# Fermi velocity and maximum atomic spin moment across crystals of three elements

This brief covers 18 crystals of three elements. The Fermi velocity and maximum atomic spin moment in the table come from my rSCAN calculations in VASP 6.6.1. Mean atomic masses come from the chemical formulas and are not part of the computed results.

```
crystal     structure  mean Fermi velocity (×10⁵ m/s)  max. spin moment of an atom (μB)  mean atomic mass (u)
CoAu2Sn       Heusler                             5.1                             2.058                   143
CoNiW2         P4/mmm                             3.4                             1.639                   121
VWSb2           P-6m2                             3.8                             1.186                   120
MnPd2Sb       Heusler                             6.7                             4.207                    97
MnCo2Pb       Heusler                             4.3                             3.555                    95
VPtSi    half-Heusler                             1.8                             1.115                    91
TiTaCo2        P4/mmm                             2.8                             1.467                    87
CoNi2Sn       Heusler                             1.9                             1.788                    74
MnCo2Sb       Heusler                             8.1                             3.636                    74
MnNi2Sb       Heusler                             4.9                             3.881                    74
MnCo2Sn       Heusler                             5.2                             3.440                    73
TaCrC2         P4/mmm                             5.9                             2.581                    64
TaCrC2           R-3m                             5.0                             2.474                    64
TiAlCo2        P4/mmm                             4.3                             0.859                    48
CrMoC2           R-3m                             3.8                             2.362                    43
Al2CoNi        P4/mmm                             4.1                             0.719                    43
NbCrC2           R-3m                             4.6                             2.403                    42
LiCoO2         P4/mmm                             3.9                             2.535                    24
```

The Fermi velocity is highest for MnCo2Sb and lowest for VPtSi, at 8.1 ×10⁵ m/s and 1.8 ×10⁵ m/s respectively. On the whole, the maximum atomic spin moment follows the Fermi velocity: a higher Fermi velocity mostly comes with a larger maximum atomic spin moment. Compare Al2CoNi with CoNi2Sn: Al2CoNi has the higher Fermi velocity (4.1 ×10⁵ m/s versus 1.9 ×10⁵ m/s), but a maximum atomic spin moment (0.719 μB) that is smaller than that of CoNi2Sn (1.788 μB). Likewise, CoAu2Sn and MnCo2Pb do not follow the pattern. The higher Fermi velocity belongs to CoAu2Sn (5.1 ×10⁵ m/s vs. 4.3 ×10⁵ m/s for MnCo2Pb), while the maximum atomic spin moment of CoAu2Sn, 2.058 μB, is smaller than that of MnCo2Pb, 3.555 μB. For the 5 entries that contain manganese, the mean Fermi velocity comes to 5.8 ×10⁵ m/s. For the others it is 3.9 ×10⁵ m/s.